Here are the formation energy, lattice parameter c and volume per atom of 6 crystals of space group P4/m that contain nickel, as obtained from r2SCAN calculations with the unnamed plane-wave code.

```
crystal,formation energy (eV/atom),c (Å),volume per atom (Å³)
VCrNi8,-0.02,3.4463,10.6
GaNi5Hg4,0.10,2.9256,14.5
Mg4GaNi5,-0.18,2.9080,13.3
Li4GaNi5,0.04,2.8994,10.9
GaCd4Ni5,-0.04,2.8754,14.1
Zn4GaNi5,-0.28,2.7450,11.6
```

The extremes of the volume per atom are GaNi5Hg4 at 14.5 Å³ and VCrNi8 at 10.6 Å³. In this table the lattice parameter c and the volume per atom show no clear relation. Compare GaNi5Hg4 and Li4GaNi5: almost equal in lattice parameter c (2.9256 Å vs. 2.8994 Å), yet the volume per atom differs clearly (14.5 Å³ vs. 10.9 Å³).